Overview of crystals of space group R3m with calculated density, volume per atom and minimum direct gap

We calculate the density, volume per atom and minimum direct gap of 8 crystals of space group R3m with PBE, using the unnamed plane-wave code, and collect the values in the table below. The mean atomic mass in the table follows from the formula and is not a calculated result.

| crystal | mean atomic mass (u) | density (g/cm³) | volume per atom (Å³) | minimum direct gap (eV) |
|---|---|---|---|---|
| Ti2InNi2P | 59.82 | 6.3 | 15.74 | 0.152 |
| HfSeS | 96.51 | 6.4 | 24.86 | 0.344 |
| Ga5As4P | 67.93 | 4.9 | 23.11 | 0.367 |
| Al4SbAs2P | 51.31 | 3.5 | 24.36 | 0.719 |
| CaMg2HgO4 | 44.16 | 6.1 | 12.05 | 1.365 |
| SrCaNCl | 44.29 | 3.4 | 21.34 | 2.148 |
| Si6SnC7 | 26.52 | 3.9 | 11.29 | 2.434 |
| SrHfO3 | 62.82 | 7.3 | 14.33 | 4.111 |

- Where the mean atomic mass is higher, the volume per atom is mostly larger too.
- SrHfO3 departs from this tendency: its mean atomic mass is higher than that of Al4SbAs2P (62.82 u against 51.31 u), yet its volume per atom is smaller (14.33 Å³ against 24.36 Å³).
- HfSeS has the largest volume per atom in the table, at 24.86 Å³, and Si6SnC7 the smallest, at 11.29 Å³.
- A close match in mean atomic mass (44.16 u for CaMg2HgO4, 44.29 u for SrCaNCl) comes with a clear difference in volume per atom (12.05 Å³ for CaMg2HgO4, 21.34 Å³ for SrCaNCl).